# Computed minimum optical phonon frequency and mean nearest-neighbour distance for crystals that contain zinc

The table lists the minimum optical phonon frequency and mean nearest-neighbour distance of 13 crystals that contain zinc, calculated with PBEsol in Quantum ESPRESSO 7.5.

| crystal | structure | min. optical phonon at Γ (cm⁻¹) | mean nearest-neighbour distance (Å) |
|---|---|---|---|
| ZnHg3Te4 | Amm2 | 15.7 | 2.7343 |
| BaZnSbF | P4/nmm | 32.1 | 2.6845 |
| ZnSe | NiAs type | 51.5 | 2.6426 |
| LiZn2 | P6/mmm | −40.3 | 2.5390 |
| ZnCo | WC type | 134.7 | 2.5295 |
| ZnBeTe2 | P3m1 | 51.1 | 2.4859 |
| Zn4Te2SeS | P-42m | 59.3 | 2.4412 |
| ZnSe | wurtzite | 51.1 | 2.4373 |
| ZnCd2F6 | P-3m1 | 43.6 | 2.2078 |
| MgZnCdO3 | Imm2 | 79.7 | 2.0135 |
| MgZn2O3 | Imm2 | 114.1 | 1.9674 |
| ZnSiN2 | P3m1 | 162.7 | 1.7792 |
| ZnBe3O4 | I-42m | 244.8 | 1.6946 |

Of all entries, ZnBe3O4 has the highest minimum optical phonon frequency (244.8 cm⁻¹) and LiZn2 the lowest minimum optical phonon frequency (−40.3 cm⁻¹). In general, the mean nearest-neighbour distance is smaller where the minimum optical phonon frequency is higher.

ZnCo has a higher minimum optical phonon frequency than ZnCd2F6, 134.7 cm⁻¹ against 43.6 cm⁻¹. Its mean nearest-neighbour distance is nevertheless larger, 2.5295 Å against 2.2078 Å. The tendency likewise fails for BaZnSbF and LiZn2. With 32.1 cm⁻¹, BaZnSbF exceeds LiZn2 (−40.3 cm⁻¹) in minimum optical phonon frequency, yet the mean nearest-neighbour distance of BaZnSbF (2.6845 Å) is larger than that of LiZn2 (2.5390 Å). For the 3 crystals that contain oxygen, the mean minimum optical phonon frequency is 146.2 cm⁻¹, against 56.1 cm⁻¹ for the rest.

Imaginary phonon frequencies appear as negative entries in the table. A negative entry therefore marks the structure as unstable in this form.